Here 9 crystals of space group P-3m1 are set side by side by their density of states near the Fermi level, formation energy and mean nearest-neighbour distance. Every value was computed with r2SCAN using VASP 6.6.1.

```
crystal	DOS within 0.2 eV of the Fermi level (states/eV per atom)	formation energy (eV/atom)	mean nearest-neighbour distance (Å)
ZrHf2CN2	0.262	-1.763	2.2867
TiMoN2	0.326	-1.145	2.1381
HfMo3N4	0.354	-0.754	2.1951
HfTa2N3	0.354	-1.321	2.2152
In3Ag2	0.374	-0.002	2.8693
FeCo2Si6	0.484	-0.306	2.3002
RuMo2Si6	0.515	-0.096	2.4585
ZrRu2N3	0.606	-0.355	2.1600
Ti4W2CN	0.812	-0.675	2.2880
```

In most cases, the crystals with the higher density of states near the Fermi level are also the ones with the higher formation energy. Not every crystal follows suit. Although Ti4W2CN exceeds In3Ag2 in density of states near the Fermi level, with 0.812 states/eV per atom against 0.374 states/eV per atom, its formation energy of −0.675 eV/atom is lower than that of In3Ag2, which is −0.002 eV/atom.

A mean formation energy of −1.002 eV/atom for the 6 crystals that contain nitrogen stands against −0.135 eV/atom for all the others. ZrHf2CN2 has the lowest formation energy in the table (−1.763 eV/atom), and In3Ag2 the highest (−0.002 eV/atom).